**Computed band gaps for a set of crystals of space group P-4m2**

Using PySCF with WC, we calculated the band gaps of 11 crystals of space group P-4m2. The table summarizes the values. All calculations used structures that had been relaxed beforehand with PBE. Unlike the other columns, the mean atomic mass comes from the formula alone, not from the calculations.

```
crystal,mean atomic mass (u),band gap (eV)
In6Sb5P,110.72,0.000
In6Sb5As,114.39,0.000
GaInAs2,83.60,0.000
HfVO4,48.90,0.000
GaSbAs2,85.33,0.000
GaBP2,35.62,0.260
GaAlAs2,61.64,0.753
HfGeO4,52.52,0.926
GeSiC2,31.18,1.481
GaAlN2,31.18,2.591
ZrHfO4,55.62,4.194
```

In most cases, a larger band gap goes together with a lower mean atomic mass. Compare GaAlAs2 and HfVO4: the band gap is larger for GaAlAs2 (0.753 eV as opposed to 0.000 eV), yet the mean atomic mass of GaAlAs2 is higher, at 61.64 u against 48.90 u. The 3 crystals that contain indium have a mean band gap of 0.000 eV. For the others, the mean is 1.276 eV.